**Calculated volume per atom, longitudinal speed of sound, transverse speed of sound and Young's modulus for crystals that contain silver**

The table lists the volume per atom, longitudinal speed of sound, transverse speed of sound and Young's modulus of 17 crystals that contain silver, all calculated with SevenNet-0 in SevenNet.

| crystal | volume per atom (Å³) | longitudinal speed of sound (km/s) | transverse speed of sound (km/s) | Young's modulus (GPa) |
|---|---|---|---|---|
| AgMo7 (Im-3m) | 16.000 | 5.09 | 1.77 | 90.98 |
| AlCoAg (P3m1) | 14.125 | 4.65 | 1.82 | 71.00 |
| NiCu2Ag (P2) | 13.165 | 4.32 | 1.87 | 89.34 |
| TaAgPt3 (Cm) | 16.269 | 3.87 | 1.55 | 120.69 |
| Zr5HfAgAu2 (Fmm2) | 21.193 | 3.79 | 1.47 | 60.58 |
| In2Ag2SeS3 (C2) | 26.234 | 3.56 | 1.53 | 31.82 |
| CsKGaAgF6 (F-43m) | 17.225 | 3.53 | 1.38 | 24.01 |
| Li4Ag4S3O (Imm2) | 20.656 | 3.50 | 1.47 | 23.16 |
| NaAgSn (P6_3/mmc) | 22.365 | 3.42 | 1.61 | 43.27 |
| Zn3AlAg3Sn (Pm) | 18.253 | 3.26 | 1.20 | 31.15 |
| NaAgS (Pnma) | 23.755 | 3.09 | 1.66 | 27.23 |
| Ag5Au4 (I4/mmm) | 18.067 | 3.04 | 0.97 | 36.84 |
| InAg2Ge (P4/mmm) | 19.893 | 3.00 | 0.54 | 7.23 |
| CuAgHgSnSe4 (Aem2) | 27.560 | 2.99 | 1.14 | 22.37 |
| In3Ag5O4 (C2/m) | 19.575 | 2.93 | 1.14 | 24.46 |
| CsK3Ag2Bi2 (Pm) | 39.142 | 2.09 | 1.11 | 15.04 |
| Cs2AgAuO2 (C2/m) | 31.849 | 2.06 | 0.97 | 13.32 |

The Young's modulus spans from InAg2Ge, at 7.23 GPa, to TaAgPt3, at 120.69 GPa. Sort by longitudinal speed of sound and the Young's modulus mostly climbs along, though a few crystals step out of line. Compare CsKGaAgF6 and Ag5Au4. The longitudinal speed of sound of CsKGaAgF6 is higher (3.53 km/s against 3.04 km/s), but its Young's modulus is lower (24.01 GPa against 36.84 GPa). For the 3 crystals that contain caesium, the mean Young's modulus comes to 17.46 GPa. The others average 48.58 GPa.

One limit of these calculations is that they do not show whether the crystals can be made. Some of them are purely on paper.